Crystals of space group P3m1 that contain nitrogen, with calculated elastic constant C11, Poisson's ratio and elastic constant C33

Each row holds one of 16 crystals of space group P3m1 that contain nitrogen. The columns give the elastic constant C11, Poisson's ratio and elastic constant C33, calculated with MACE-MPA-0 in MACE.

```
crystal     C11 (GPa)  Poisson's ratio  C33 (GPa)
In6As5N          85.8           0.3521      104.7
Co2BrN          121.5           0.2922      106.0
MnSnPN           72.1           0.3577      119.0
AlIn3P3N        130.8           0.3092      139.6
Ga3AsPN         120.2           0.3110      155.0
AlGa3PN3        199.0           0.2664      244.4
MgHfN2          331.7           0.3236      326.9
V3Al2MoN2       312.7           0.3061      348.0
AlB3P2N2        283.4           0.2928      372.2
TaNbN           401.5           0.3957      453.6
Ta2V3CN4        458.6           0.3535      507.0
HfCr5CN5        364.4           0.2934      516.8
ZrHfNb2N4       559.8           0.2655      538.7
Ta2NbVC2N2      483.1           0.3522      550.2
Ti2TaCN2        495.8           0.3548      623.9
Ta3Nb3V2N8      554.1           0.3303      652.7
```

The elastic constant C33 and the elastic constant C11 tend to rise together. Where the elastic constant C33 is higher, the elastic constant C11 is mostly higher too. AlB3P2N2 and MgHfN2 form an exception. The elastic constant C33 of AlB3P2N2 is 372.2 GPa, against 326.9 GPa for MgHfN2. The elastic constant C11 of AlB3P2N2 is 283.4 GPa, which is lower than the 331.7 GPa of MgHfN2. Another exception is the pair of Ti2TaCN2 and ZrHfNb2N4. Ti2TaCN2 has the higher elastic constant C33, with 623.9 GPa against 538.7 GPa. Yet the elastic constant C11 of Ti2TaCN2 is lower, with 495.8 GPa against 559.8 GPa.